### Crystals of space group P6_3/mmc: minimum direct gap and mean nearest-neighbour distance

The table below lists minimum direct gap and mean nearest-neighbour distance for 11 crystals of space group P6_3/mmc, calculated with PBEsol in Quantum ESPRESSO. The average atomic mass column is taken from the chemical formula, not computed.

| crystal | minimum direct gap (eV) | mean nearest-neighbour distance (Å) | mean atomic mass (u) |
|---|---|---|---|
| Cs3AuSe | 1.85 | 3.48 | 134.93 |
| CsCl | 4.58 | 3.37 | 84.18 |
| CsCdBr3 | 2.81 | 2.98 | 97.01 |
| LiTaTe2 | 0.95 | 2.81 | 110.77 |
| SrClF | 5.44 | 2.63 | 47.36 |
| MgCl2 | 3.84 | 2.42 | 31.74 |
| ScBiO3 | 1.77 | 2.23 | 60.39 |
| ScN | 1.07 | 2.13 | 29.48 |
| RhAgO2 | 0.65 | 2.05 | 60.69 |
| Zn2Al2O5 | 2.07 | 1.92 | 29.41 |
| MoN2 | 1.30 | 1.61 | 41.32 |

As a rule, mean atomic mass and mean nearest-neighbour distance go up together here: a higher mean atomic mass mostly comes with a larger mean nearest-neighbour distance. RhAgO2 goes against this: its mean atomic mass is higher than that of MgCl2 (60.69 u against 31.74 u), yet its mean nearest-neighbour distance is smaller (2.05 Å against 2.42 Å). A further exception is LiTaTe2 against CsCl. LiTaTe2 has 110.77 u for mean atomic mass and CsCl has 84.18 u, so LiTaTe2 has the higher mean atomic mass, while the mean nearest-neighbour distance of LiTaTe2 (2.81 Å) is smaller than that of CsCl (3.37 Å). Of all entries, Cs3AuSe has the largest mean nearest-neighbour distance, at 3.48 Å. MoN2 has the smallest, at 1.61 Å.